## Computed electronic permittivity, mean nearest-neighbour distance, maximum zone-centre phonon frequency without LO shift and static permittivity, crystals that contain vanadium

Scope: 8 crystals that contain vanadium. Quantities: electronic permittivity, mean nearest-neighbour distance, maximum zone-centre phonon frequency without LO shift and static permittivity. Method: PBEsol, run in Quantum ESPRESSO.

```
crystal	electronic relative permittivity	mean nearest-neighbour distance (Å)	max. phonon at Γ, no LO shift (cm⁻¹)	static relative permittivity
Li2VCuS4 (P-42m)	4.304	2.246	499.18	5
Li3VO4 (Pmn2_1)	3.237	1.803	843.01	7
VBO4 (I-4)	3.549	1.501	1077.90	7
MgV2O6 (C2/m)	4.113	1.736	1005.05	12
V2ZnO6 (C2/m)	6.168	1.743	916.43	24
VTl3Se4 (I-43m)	10.110	2.593	371.84	24
BiVO4 (I4_1/amd)	5.733	1.825	855.32	34
NbVO5 (Cm)	5.689	1.767	960.48	46
```

The mean nearest-neighbour distance and the maximum zone-centre phonon frequency without LO shift tend to move in opposite directions. Where the mean nearest-neighbour distance is larger, the maximum zone-centre phonon frequency without LO shift is mostly lower. One exception is BiVO4 against Li3VO4: BiVO4 has the larger mean nearest-neighbour distance (1.825 Å against 1.803 Å), yet its maximum zone-centre phonon frequency without LO shift is higher (855.32 cm⁻¹ against 843.01 cm⁻¹). Of all entries, VBO4 has the highest maximum zone-centre phonon frequency without LO shift (1077.90 cm⁻¹). The lowest belongs to VTl3Se4 (371.84 cm⁻¹).